### Shear modulus, density, bulk modulus and transverse speed of sound of crystals that contain molybdenum

Each row is one of 19 crystals that contain molybdenum. The columns give shear modulus, density, bulk modulus and transverse speed of sound. Every value was calculated with PET-OMat-S, using UPET.

\begin{tabular}{lrrrr}
\hline
crystal & shear modulus (GPa) & density (g/cm³) & bulk modulus (GPa) & transverse speed of sound (km/s) \\
\hline
VMo3N4 (P-3m1) & 213.8 & 8.394 & 349 & 5.05 \\
NbMoN2 (Pmm2) & 182.1 & 8.484 & 341 & 4.63 \\
ZrCrMo4N6 (P3m1) & 176.6 & 8.301 & 288 & 4.61 \\
Ti2Mo2CN3 (P3m1) & 170.7 & 7.056 & 285 & 4.92 \\
Ti3Mo2C2N3 (R3m) & 133.5 & 6.663 & 270 & 4.48 \\
Pt4Mo (I4/m) & 100.2 & 18.826 & 258 & 2.31 \\
Nb2W3Mo3 (R-3m) & 100.0 & 12.923 & 249 & 2.78 \\
Mn3AuIrMo3 (Pm) & 92.0 & 12.618 & 243 & 2.70 \\
WMoN2 (P4/mmm) & 84.9 & 12.351 & 368 & 2.62 \\
Ta3WMo3 (R3m) & 82.7 & 14.366 & 234 & 2.40 \\
TaMoO4 (Cmmm) & 81.1 & 7.588 & 202 & 3.27 \\
Nb3MoO8 (Cmmm) & 78.4 & 5.603 & 195 & 3.74 \\
TaCo2Mo (Cmmm) & 74.6 & 12.126 & 227 & 2.48 \\
TaAl6Cu2Mo2 (Cm) & 59.3 & 6.670 & 137 & 2.98 \\
TaVMoO8 (P1) & 53.5 & 4.982 & 98 & 3.28 \\
TiAl4Ag2Mo (P4/mmm) & 35.1 & 6.075 & 111 & 2.41 \\
TiTa2Mo3 (P4/mmm) & 29.1 & 11.678 & 198 & 1.58 \\
TiNb2Mo3 (P4/mmm) & 25.0 & 8.707 & 190 & 1.70 \\
Ti3Mo5 (Im-3m) & 13.1 & 8.218 & 186 & 1.26 \\
\hline
\end{tabular}

The trend is positive. A higher bulk modulus usually comes with a higher shear modulus. Compare WMoN2 with Ti2Mo2CN3. The bulk modulus of WMoN2 is higher, at 368 GPa against 285 GPa. The shear modulus of WMoN2 is lower, at 84.9 GPa against 170.7 GPa. This breaks the trend.

Of the crystals listed, 6 contain nitrogen. On average, their shear modulus is 160.3 GPa. For the others it is 63.4 GPa. At the top of the shear modulus range is VMo3N4, with 213.8 GPa. At the bottom is Ti3Mo5, with 13.1 GPa.